For this exercise we calculated the minimum direct gaps of 8 crystals of space group Imm2 with mBJ, using VASP 6.6.1, and collected the results in the table. Each crystal structure was first relaxed with PBEsol, and the calculations started from these geometries. The mean atomic mass in the table is not a result of the calculations. It follows from the formula alone.

| crystal | mean atomic mass (u) | minimum direct gap (eV) |
|---|---|---|
| LaScAl2O6 | 33 | 4.776 |
| Zn7Se6S | 69 | 2.890 |
| MgCd4Se4S | 82 | 2.252 |
| Si2GeSn3N8 | 43 | 1.910 |
| GaIn2AsP2 | 73 | 1.554 |
| Zn2HgTe2Se | 111 | 1.285 |
| Pb5Te2Se2S | 148 | 0.778 |
| MgHg2Te2S | 119 | 0.718 |

In most cases, the crystal with the higher mean atomic mass has the smaller minimum direct gap. A counterexample is found in Zn7Se6S and Si2GeSn3N8: 69 u against 43 u in mean atomic mass, so Zn7Se6S has the higher mean atomic mass, but 2.890 eV against 1.910 eV in minimum direct gap, so its minimum direct gap is larger. Of the crystals in the table, LaScAl2O6 has the largest minimum direct gap, 4.776 eV, and MgHg2Te2S has the smallest, 0.718 eV. Averaged over the 3 crystals that contain tellurium, the minimum direct gap is 0.927 eV. For the remaining crystals the average is 2.676 eV.

Not all of these crystals need be possible to make. The calculations do not settle that question, and some entries exist only on paper.